We calculate degree of spin polarisation near the Fermi level, net spin moment per atom and density of states near the Fermi level for 6 crystals that contain iron with MS2, running VASP, and list the results below. Before these calculations, another method, PBE, relaxes the crystal structures. The column of mean atomic mass comes from the chemical formula alone.

```
crystal   structure  mean atomic mass (u)  degree of spin polarisation (%)  net moment per atom (μB)  DOS within 0.2 eV of the Fermi level (states/eV per atom)
K2FeCuF6     P4/mmm                  31.2                            21.56                     0.163                                                        0.3
FeCoB2         Amm2                  34.1                            21.48                     0.421                                                        0.5
MnFe2          Cmmm                  55.5                            32.08                     1.704                                                        0.8
FeNi      CsCl type                  57.3                            70.05                     1.801                                                        1.1
FeCuSe2        P3m1                  69.3                            44.13                     0.990                                                        1.0
Mn2FeIr     Heusler                  89.5                            83.66                     1.764                                                        0.6
```

- For the degree of spin polarisation near the Fermi level, Mn2FeIr leads the table with 83.66 %, and FeCoB2 comes last with 21.48 %.
- We see a general tendency for a higher degree of spin polarisation near the Fermi level to go with a higher mean atomic mass.
- K2FeCuF6 and FeCoB2 do not fit the tendency. With the higher degree of spin polarisation near the Fermi level (21.56 % against 21.48 %), K2FeCuF6 still has the lower mean atomic mass (31.2 u against 34.1 u).